Each row of the table belongs to one of 19 phosphorus-doped crystals that contain nitrogen and shows its gap between filled and empty levels and change in volume per atom, as VASP calculates them with PBEsol.

| crystal | crystal structure | defect | gap between filled and empty levels (eV) | change in volume (%) |
|---|---|---|---|---|
| GaInN2 | P3m1 | P-doped, cell of 36 atoms | 0.206 | 3.22 |
| Hf2SN2 | P6_3/mmc | P-doped, cell of 30 atoms | 0.000 | 0.20 |
| InN | wurtzite | P-doped, cell of 36 atoms | 0.000 | 2.86 |
| AlN | zinc blende | P-doped, cell of 54 atoms | 2.119 | 2.81 |
| NaCNO | R3m | P-doped, cell of 32 atoms | 3.261 | 5.88 |
| Si2N2O | Cmc2_1 | P-doped, cell of 30 atoms | 0.926 | 1.99 |
| BN | wurtzite | P-doped, cell of 48 atoms | 4.275 | 3.73 |
| InAlN2 | P3m1 | P-doped, cell of 36 atoms | 0.934 | 3.37 |
| Al3InN4 | P-43m | P-doped, cell of 32 atoms | 1.373 | 4.14 |
| Ga3AlN4 | P3m1 | P-doped, cell of 32 atoms | 1.156 | 4.29 |
| Mg3MoN4 | Pmn2_1 | P-doped, cell of 32 atoms | 2.257 | 4.00 |
| SiGeN2O | Cm | P-doped, cell of 30 atoms | 0.875 | 2.59 |
| Cu3N | ReO3 type | P-doped, cell of 32 atoms | 0.000 | 1.53 |
| GaN | zinc blende | P-doped, cell of 32 atoms | 1.270 | 3.93 |
| NaNO2 | Imm2 | P-doped, cell of 32 atoms | 0.000 | 3.50 |
| GaAlN2 | Pmn2_1 | P-doped, cell of 32 atoms | 2.462 | 4.29 |
| AlGa5N6 | Cm | P-doped, cell of 36 atoms | 1.682 | 3.71 |
| Ga3InN4 | P3m1 | P-doped, cell of 32 atoms | 0.000 | 3.68 |
| BaCuN | C2/c | P-doped, cell of 36 atoms | 0.000 | 3.31 |

When we move to crystals whose gap between filled and empty levels is larger, the change in volume per atom mostly becomes larger too. P-doped AlN runs against this tendency: its gap between filled and empty levels is larger than that of P-doped Ga3InN4 (2.119 eV against 0.000 eV), yet its change in volume per atom is smaller (2.81 % against 3.68 %). Compare P-doped Si2N2O with P-doped NaNO2 as well. Here the larger gap between filled and empty levels belongs to P-doped Si2N2O (0.926 eV, while P-doped NaNO2 has 0.000 eV), and still P-doped Si2N2O shows a smaller change in volume per atom, namely 1.99 % against 3.50 %.